Using UPET 0.3.1 with PET-OMat-S+D3(BJ), the defect formation energy, outward shift of the neighbours and maximum shift of a host atom were calculated for 20 indium vacancies. The table shows the results.

| crystal | crystal structure | defect | defect formation energy (eV) | mean outward shift of neighbours (Å) | max. shift of a host atom (Å) |
|---|---|---|---|---|---|
| InTe | P6_3/mmc | In vacancy, cell of 31 atoms | 1.34 | -0.76 | 1.34 |
| In5As2P2N | R3m | In vacancy (site 2 of 5), cell of 29 atoms | 3.02 | 0.48 | 0.79 |
| GaInSeS | P3m1 | In vacancy (next to 1 Ga and 3 S), cell of 31 atoms | 3.17 | -0.08 | 0.65 |
| In5SbAs2P2 | R3m | In vacancy (site 5 of 5), cell of 29 atoms | 1.30 | -0.56 | 0.64 |
| Al2InSb3 | Imm2 | In vacancy, cell of 29 atoms | 2.24 | -0.48 | 0.64 |
| Al2In2AsP3 | Cm | In vacancy (site 2 of 2), +0.5% biaxial strain in the (001) plane, cell of 47 atoms | 4.05 | -0.36 | 0.56 |
| Al2GaInSb4 | Pm | In vacancy, cell of 31 atoms | 1.86 | -0.51 | 0.55 |
| AlGaIn4Sb6 | Pm | In vacancy (site 4 of 4), cell of 23 atoms | 2.13 | -0.35 | 0.52 |
| Al3InAs4 | R3m | In vacancy, cell of 31 atoms | 2.80 | -0.44 | 0.50 |
| Ga3InP4 | R3m | In vacancy, cell of 31 atoms | 3.36 | -0.37 | 0.43 |
| AlInSbAs | R3m | In vacancy, cell of 27 atoms | 3.05 | -0.39 | 0.42 |
| GaInAsP | P3m1 | In vacancy, cell of 35 atoms | 3.61 | -0.35 | 0.37 |
| InCuSn2P4 | I-4 | In vacancy, cell of 31 atoms | 2.91 | -0.36 | 0.36 |
| Sc2GaInO6 | R3 | In vacancy, cell of 39 atoms | 7.69 | 0.19 | 0.31 |
| Al3InO6 | R3 | In vacancy, cell of 39 atoms | 7.72 | 0.07 | 0.24 |
| GaInN2 | P3m1 | In vacancy, −1% biaxial strain in the (0001) plane, cell of 35 atoms | 6.20 | 0.04 | 0.23 |
| AlInO3 | P6_3/mmc | In vacancy, cell of 29 atoms | 8.48 | 0.21 | 0.21 |
| Sc2AlInN4 | P2/m | In vacancy, cell of 31 atoms | 4.70 | 0.04 | 0.12 |
| YSc2InN4 | I-4m2 | In vacancy, cell of 31 atoms | 4.52 | 0.10 | 0.12 |
| Sc5In2N7 | C2/m | In vacancy, cell of 27 atoms | 4.84 | 0.09 | 0.11 |

Of all the crystals listed, the In vacancy in AlInO3 has the highest defect formation energy (8.48 eV) and the In vacancy in In5SbAs2P2 the lowest (1.30 eV). A larger outward shift of the neighbours mostly goes with a higher defect formation energy in this table. The In vacancy in In5As2P2N goes against this tendency. Its outward shift of the neighbours is larger than that of the In vacancy in GaInN2 (0.48 Å against 0.04 Å), yet its defect formation energy, 3.02 eV, is lower than the 6.20 eV of the In vacancy in GaInN2. The 3 crystals that contain oxygen have a mean defect formation energy of 7.96 eV. For the others, the mean is 3.24 eV. Here the defects are treated as neutral, with their energies given for exchange of atoms with the pure elements.